Formation energy, density and maximum atomic spin moment across crystals of space group P-3m1

Below are 8 crystals of space group P-3m1. The formation energy, density and maximum atomic spin moment shown for them are PBE results from VASP. Keep in mind that PBE tends to overestimate volumes a little. That makes the densities slightly too low.

```
crystal,formation energy (eV/atom),density (g/cm³),max. spin moment of an atom (μB)
Ba2MnSnO6,-2.1375,5.7,2.8
Sc5NiN6,-1.4603,4.7,0.6
Cs2CrAgCl6,-1.4181,3.4,2.9
SrTi2Si2,-0.2039,3.3,0.7
MnCrSb2,0.0340,7.2,3.1
CoRu4,0.0502,11.6,1.5
Ni3Ag2Au,0.2138,11.4,0.2
Ni2Ag3,0.3529,8.9,0.1
```

The density and the formation energy tend to move together. A higher density usually comes with a higher formation energy. There can be exceptions. Ba2MnSnO6 and SrTi2Si2 break the pattern. The density of Ba2MnSnO6 is higher: 5.7 g/cm³ against 3.3 g/cm³. But its formation energy is lower: -2.1375 eV/atom against -0.2039 eV/atom. In the table, Ni2Ag3 has the highest formation energy. That value is 0.3529 eV/atom. At the other end sits Ba2MnSnO6, with -2.1375 eV/atom.